The entries in the table are the defect formation energy and outward shift of the neighbours of 8 point defects in crystals that contain silicon, computed with PBEsol in GPAW 26.7.0.

\begin{tabular}{lrrrr}
\hline
crystal & crystal structure & defect & defect formation energy (eV) & mean outward shift of neighbours (Å) \\
\hline
Ru4SiGe3 & R3 & Ge-on-Si antisite, cell of 32 atoms & 0.7 & 0.040 \\
SiGe & P-3m1 & Ge-on-Si antisite (next to 4 Si), −1.2\% biaxial strain in the (0001) plane, cell of 32 atoms & 0.0 & 0.034 \\
TiSi3C4 & R3m & C vacancy (site 1 of 4), cell of 31 atoms & 2.0 & -0.031 \\
Si2GeC & P3m1 & Si-on-Ge antisite (site 1 of 2), cell of 32 atoms & -0.3 & -0.036 \\
WSiC2 & R3m & C-on-Si antisite, cell of 28 atoms & 2.8 & -0.278 \\
SiGe3 & P-6m2 & Ge vacancy (next to 1 Ge and 3 Si), cell of 31 atoms & 3.0 & -0.264 \\
SiGe2Sn & I-42d & Ge-on-Sn antisite, −3\% biaxial strain in the (001) plane, cell of 32 atoms & -0.1 & -0.118 \\
HfPdSi & Pnma & Hf vacancy, cell of 23 atoms & 4.1 & -0.026 \\
\hline
\end{tabular}

Knowing the outward shift of the neighbours of a crystal in this table tells us little about its defect formation energy. Of the crystals listed, the Ge-on-Si antisite in Ru4SiGe3 has the largest outward shift of the neighbours, 0.040 Å, and the C-on-Si antisite in WSiC2 the smallest, −0.278 Å. The defect energies refer to atoms exchanged with the pure elements, and the defects themselves are neutral.